**Computed band gap, volume per atom and density of crystals that contain selenium**

The table lists 10 crystals that contain selenium. For each, it gives the band gap, volume per atom and density. The values were calculated with PBEsol+U in VASP.

| crystal | structure | band gap (eV) | volume per atom (Å³) | density (g/cm³) |
|---|---|---|---|---|
| MgZnTeSe | Pmm2 | 1.297 | 27.1 | 4.541 |
| Cd2HgSeS2 | Imm2 | 0.206 | 26.2 | 6.013 |
| ZnCd2SeS2 | Imm2 | 1.197 | 23.6 | 5.084 |
| ZnAl2Se4 | I-42m | 2.072 | 23.3 | 4.428 |
| Zn4CdSe4S | Imm2 | 1.446 | 22.2 | 5.407 |
| TeSeO2 | P4/mmm | 0.000 | 20.8 | 4.768 |
| ZnSnSeC | I2_12_12_1 | 0.000 | 18.8 | 6.083 |
| WSeO2 | P4/mmm | 0.000 | 17.9 | 6.845 |
| MoSeO2 | P4/mmm | 0.000 | 17.8 | 4.839 |
| MoSeO6 | P4/mmm | 0.000 | 12.8 | 4.377 |

The density ranged from 4.377 g/cm³ for MoSeO6 to 6.845 g/cm³ for WSeO2. Density and band gap showed no clear relation in this table. ZnAl2Se4 and MoSeO6 had nearly the same density, 4.428 g/cm³ and 4.377 g/cm³. Their band gap differed clearly: 2.072 eV against 0.000 eV.